Here 9 films with (110) faces are set out with their minimum direct gap, electron affinity and ionisation energy. None of these figures is measured: each was computed with LDA in VASP. The crystal structures had been relaxed beforehand with PBEsol.

```
crystal       crystal structure              film  minimum direct gap (eV)  electron affinity (eV)  ionisation energy (eV)
Y2Si2O7(110)               C2/m            16.1 Å                    4.157                    2.52                    6.67
CsF(110)              rock salt             6.3 Å                    4.151                    1.25                    5.32
NaPN2(110)                I-42d             8.8 Å                    2.887                    2.62                    5.51
MgO(110)              rock salt             6.0 Å                    1.964                    3.07                    5.04
SrSe(110)             rock salt            19.7 Å                    1.649                    2.72                    4.35
GeSe2(110)                I-42d            12.2 Å                    1.419                    4.86                    6.24
ScN(110)              rock salt             6.3 Å                    0.995                    2.96                    3.76
SiGe(110)           zinc blende  17.6 Å, H-capped                    0.742                    3.79                    4.53
GeSn(110)           zinc blende  10.8 Å, H-capped                    0.447                    4.16                    4.55
```

The largest electron affinity in the table belongs to GeSe2(110), at 4.86 eV, and the smallest to CsF(110), at 1.25 eV. As a general tendency, where the electron affinity is larger, the minimum direct gap is smaller. Compare GeSe2(110) with SiGe(110): GeSe2(110) has the larger electron affinity, 4.86 eV as against 3.79 eV, and yet its minimum direct gap (1.419 eV) is larger than that of SiGe(110) (0.742 eV). The 3 crystals that contain germanium have a mean electron affinity of 4.27 eV, while the others average 2.52 eV.